## Mean nearest-neighbour distance, surface energy and work function for a set of films with (010) faces that contain arsenic

For each of 7 films with (010) faces that contain arsenic, the table lists the mean nearest-neighbour distance, surface energy and work function. These are computed values, obtained with PBEsol as implemented in the unnamed code.

```
crystal          crystal structure    film  mean nearest-neighbour distance (Å)  surface energy (J/m²)  work function (eV)
Mn3As2(010)                   C2/m   3.5 Å                                 2.37                  1.309                4.44
TaAsP(010)                    C2/m   8.3 Å                                 2.44                  2.025                4.65
GaIn2Sb2As(010)               Imm2  13.3 Å                                 2.62                  0.466                4.47
Ni2AsP(010)                   C2/m   8.7 Å                                 2.22                  1.158                4.86
La5As4P(010)                  Immm  12.2 Å                                 2.98                  0.659                3.71
Co2SbAs(010)                    Cm  11.0 Å                                 2.34                  1.367                4.92
FeAsSe(010)                 P2_1/c   8.7 Å                                 2.27                  1.307                4.73
```

Crystals with a larger work function mostly have a smaller mean nearest-neighbour distance. The tendency does not hold for TaAsP(010) and Mn3As2(010). With 4.65 eV against 4.44 eV, TaAsP(010) has the larger work function, but with 2.44 Å against 2.37 Å, its mean nearest-neighbour distance is larger. The largest mean nearest-neighbour distance in the table belongs to La5As4P(010), at 2.98 Å. The smallest belongs to Ni2AsP(010), at 2.22 Å.